**Calculated band gap and effective electron mass of crystals that contain hydrogen**

For 8 crystals that contain hydrogen, I ran PBE calculations in GPAW and collected the band gap and effective electron mass in the table below. Before these calculations, the structures had been relaxed with PBEsol. The mean atomic mass is not a calculated result. It follows directly from the chemical formula.

```
crystal	structure	band gap (eV)	electron mass (mₑ)	mean atomic mass (u)
GaHO2	Pmn2_1	3.461	0.3	26
LiAgH4N2	Fdd2	2.780	0.9	18
NaLi3H8N4	C2	2.740	0.5	7
LuYH6O6	P-6	3.945	0.5	26
BaAlGeH	P3m1	0.689	0.3	59
NaLi2AgH8N4	C2	2.327	0.7	13
Cs4NiPtH4	P4/mmm	0.454	0.4	79
InHO2	Pmn2_1	2.141	0.2	37
```

There is a tendency for the mean atomic mass to be lower where the effective electron mass is larger. LiAgH4N2 has a larger effective electron mass than NaLi3H8N4 (0.9 mₑ vs. 0.5 mₑ), yet the mean atomic mass of LiAgH4N2 is higher: 18 u vs. 7 u.